**A table of minimum direct gaps for crystals that contain oxygen**

We calculated the minimum direct gaps of 16 crystals that contain oxygen with r2SCAN0 in VASP, and the results are listed below. Before these calculations, all structures were relaxed with PBEsol. The mean atomic mass is included for reference and follows from the formula alone.

| crystal | mean atomic mass (u) | minimum direct gap (eV) |
|---|---|---|
| SnPbO3 (cubic perovskite) | 74.78 | 5.678 |
| LuTaO4 (Cmmm) | 69.99 | 5.361 |
| ZrTiPb2O6 (Pmm2) | 64.95 | 4.674 |
| PbTiO3 (P4mm) | 60.61 | 4.604 |
| LuNbO4 (P-4m2) | 55.31 | 4.547 |
| Ce2SnO6 (P-3m1) | 54.99 | 4.146 |
| Y3TaO7 (C222_1) | 50.88 | 6.432 |
| LaNbO4 (P-4m2) | 49.30 | 4.483 |
| ZrHfSiO6 (P2) | 43.75 | 7.419 |
| Na2WO4 (spinel) | 41.97 | 7.890 |
| YNbO4 (Pmn2_1) | 40.97 | 5.180 |
| LaAlFe2O6 (R3) | 37.36 | 4.905 |
| SrTiO3 (I4/mcm) | 36.70 | 4.527 |
| AgNO3 (R3m) | 33.97 | 5.019 |
| MgAlInO4 (R3m) | 32.87 | 5.657 |
| TiO2 (P4_2/mnm) | 26.62 | 4.382 |

The minimum direct gap ranges from 4.146 eV for Ce2SnO6 up to 7.890 eV for Na2WO4. Sorting by mean atomic mass leaves the minimum direct gap scattered without a clear pattern. If we split the table, the 4 crystals that contain titanium come to a mean minimum direct gap of 4.547 eV, against 5.560 eV for all others.